Calculated elastic constant C12 and minimum optical phonon frequency for crystals that contain zinc

Calculated values of the elastic constant C12 and minimum optical phonon frequency for 12 crystals that contain zinc are collected in the table. The calculations used MACE-MPA-0 in MACE.

<table>
<tr><th>crystal</th><th>structure</th><th>C12 (GPa)</th><th>min. optical phonon at Γ (cm⁻¹)</th></tr>
<tr><td>Sr3ZnO</td><td>Pm-3m</td><td>19.68</td><td>54.04</td></tr>
<tr><td>Zn5HgTe6</td><td>P3m1</td><td>35.49</td><td>21.75</td></tr>
<tr><td>MgZn2CdSe4</td><td>P3m1</td><td>38.15</td><td>19.27</td></tr>
<tr><td>CaZn2AsP</td><td>P3m1</td><td>39.23</td><td>76.44</td></tr>
<tr><td>MgZnSi2Sb4</td><td>I-4</td><td>40.85</td><td>45.60</td></tr>
<tr><td>Zn2Fe3Ni5</td><td>P4/mmm</td><td>63.13</td><td>65.03</td></tr>
<tr><td>LiZn2Ru</td><td>Heusler</td><td>82.43</td><td>141.33</td></tr>
<tr><td>ZnCo3Au3Pd</td><td>P4mm</td><td>98.36</td><td>45.20</td></tr>
<tr><td>HfZn2SnO6</td><td>R3</td><td>107.63</td><td>37.57</td></tr>
<tr><td>V4ZnPbC2</td><td>P-6m2</td><td>109.20</td><td>56.33</td></tr>
<tr><td>Mg3Zn2CuO6</td><td>P3m1</td><td>112.09</td><td>54.21</td></tr>
<tr><td>Ta2ZnO6</td><td>P4_2/mnm</td><td>142.07</td><td>41.17</td></tr>
</table>

Sorting by elastic constant C12 does not bring the minimum optical phonon frequency into any recognisable order for this set.